Listed are 11 crystals that contain chromium together with their degree of spin polarisation near the Fermi level and maximum atomic spin moment. The values were calculated in VASP with LDA. The calculations start from structures that had already been relaxed at the PBEsol level.

| crystal | structure | degree of spin polarisation (%) | max. spin moment of an atom (μB) |
|---|---|---|---|
| CaY2CrO6 | R-3 | 100.00 | 1.865 |
| MnCrSi2 | Pmn2_1 | 57.21 | 0.860 |
| Cr2NiS4 | C2/m | 40.89 | 2.122 |
| CrWN2 | R-3m | 39.87 | 2.396 |
| MnCrB8 | P2/m | 26.02 | 0.355 |
| CrWCN | I-4m2 | 15.19 | 1.662 |
| MnCrP2 | Pnnm | 6.19 | 0.479 |
| NbCrN2 | R-3m | 3.37 | 1.843 |
| Ta4Cr2N3 | C2/m | 3.10 | 0.494 |
| MnCrAs2 | Pnnm | 2.96 | 2.245 |
| CrSnF6 | R-3 | 0.95 | 2.982 |

Within this table, the maximum atomic spin moment and the degree of spin polarisation near the Fermi level show no clear relation to each other.